Here are 11 crystals that contain sulfur with their band gap, mean nearest-neighbour distance and minimum optical phonon frequency. The values come from PBE+D3(BJ) calculations run in VASP 6.6.1. The mean atomic mass doesn't come out of the calculations at all. It is fixed by the formula.

```
crystal     structure  mean atomic mass (u)  band gap (eV)  mean nearest-neighbour distance (Å)  min. optical phonon at Γ (cm⁻¹)
AlPS4            I222                 31.03           2.28                                2.096                            79.40
ScGaS3           P3m1                 42.17           1.30                                2.350                            56.15
FeS            P4/nmm                 43.95           0.00                                2.158                           256.70
Mg2TeS           P3m1                 52.07           1.56                                2.521                            59.16
GeSeS            C2/m                 61.22           0.00                                2.454                            80.94
As2Se2S            Cm                 67.97           0.69                                2.460                            55.25
HfS3           P2_1/m                 68.67           1.02                                2.333                            72.79
Ga4Te2SeS          Cm                 80.64           0.54                                2.472                            50.53
TaInSe2S2          Pm                 86.31           0.00                                2.524                          -111.77
HfSn3Se6S2       P3m1                 89.38           0.56                                2.668                            18.05
ZrHfSe3S           Pm                 89.78           0.26                                2.603                            64.28
```

Of all the crystals listed, FeS has the highest minimum optical phonon frequency and TaInSe2S2 the lowest minimum optical phonon frequency: 256.70 cm⁻¹ and -111.77 cm⁻¹, respectively. As a rule, a higher minimum optical phonon frequency goes along with a smaller mean nearest-neighbour distance in this table, though it doesn't hold for every pair. It doesn't hold for ZrHfSe3S and As2Se2S. With 64.28 cm⁻¹ against 55.25 cm⁻¹, ZrHfSe3S has the higher minimum optical phonon frequency of the two, yet its mean nearest-neighbour distance (2.603 Å) is larger than that of As2Se2S (2.460 Å). GeSeS also goes against the trend when compared with HfS3. Its minimum optical phonon frequency is higher at 80.94 cm⁻¹ against 72.79 cm⁻¹, while its mean nearest-neighbour distance is larger at 2.454 Å against 2.333 Å. Averaged over the 6 crystals that contain selenium, the minimum optical phonon frequency is 26.21 cm⁻¹, compared with 104.84 cm⁻¹ for the others. Quick note on reading the table: a negative frequency there is really an imaginary one, and it means the structure is not stable in this form.